**Crystals of space group I-43d and their density and volume per atom**

We calculated density and volume per atom for 8 crystals of space group I-43d with r2SCAN, using GPAW 26.7.0, and put the results in the table below. The mean atomic mass is fixed by the formula alone and isn't an output of the calculations.

| crystal | density (g/cm³) | mean atomic mass (u) | volume per atom (Å³) |
|---|---|---|---|
| La4Rh3 | 7.848 | 123.5 | 26.1 |
| Hf3As4 | 10.387 | 119.3 | 19.1 |
| In | 7.291 | 114.8 | 26.1 |
| Hf3P4 | 9.104 | 94.2 | 17.2 |
| Ge3As4 | 5.294 | 73.9 | 23.2 |
| Ga | 6.479 | 69.7 | 17.9 |
| Y2C3 | 5.081 | 42.8 | 14.0 |
| Al | 2.603 | 27.0 | 17.2 |

Roughly speaking, crystals with a larger volume per atom tend to have a higher mean atomic mass too. Ga and Hf3P4 don't follow the trend. The volume per atom of Ga is 17.9 Å³, that of Hf3P4 17.2 Å³, yet Ga has the lower mean atomic mass: 69.7 u against 94.2 u.